Densities of states near the Fermi level of crystals that contain nitrogen

Calculations with PBE in FLEUR MaX-R8.1 gave the densities of states near the Fermi level of 21 crystals that contain nitrogen shown in the table. Input structures: relaxed with PBEsol. The mean atomic mass listed for each crystal follows directly from its formula.

| crystal | mean atomic mass (u) | DOS within 0.2 eV of the Fermi level (states/eV per atom) |
|---|---|---|
| Cr2N (P-31m) | 39 | 1.01 |
| Fe3PdN (Pm-3m) | 58 | 0.85 |
| Ti2Mo2CN (I-4m2) | 52 | 0.80 |
| Zr3CN (R-3) | 60 | 0.73 |
| TiPtN2 (R-3m) | 68 | 0.65 |
| GaCd3N (Pm-3m) | 84 | 0.57 |
| V2GaNiN (P4/mmm) | 49 | 0.57 |
| VMo3N4 (P-6m2) | 49 | 0.47 |
| Hf3MoN2 (Amm2) | 110 | 0.47 |
| Nb5C2N3 (R-3m) | 53 | 0.43 |
| ZrTi3N4 (Pm-3m) | 36 | 0.42 |
| ZrTi3N4 (P4/mmm) | 36 | 0.41 |
| Zr2NbN3 (P-3m1) | 53 | 0.38 |
| HfNb2CN2 (P-3m1) | 67 | 0.38 |
| Zr2TaNbN4 (P-6m2) | 64 | 0.37 |
| NbCrCN (R3m) | 43 | 0.35 |
| Zr4TiN5 (R-3m) | 48 | 0.35 |
| ZrHfTiN3 (P3m1) | 60 | 0.34 |
| In4CN3 (Pm-3m) | 64 | 0.33 |
| LaAl2N3 (P-3m1) | 39 | 0.23 |
| Sc3ZrN4 (Pm-3m) | 35 | 0.14 |

Across the listed crystals, density of states near the Fermi level and mean atomic mass vary without a clear connection. Of all entries, Cr2N has the highest density of states near the Fermi level, at 1.01 states/eV per atom, and Sc3ZrN4 the lowest, at 0.14 states/eV per atom.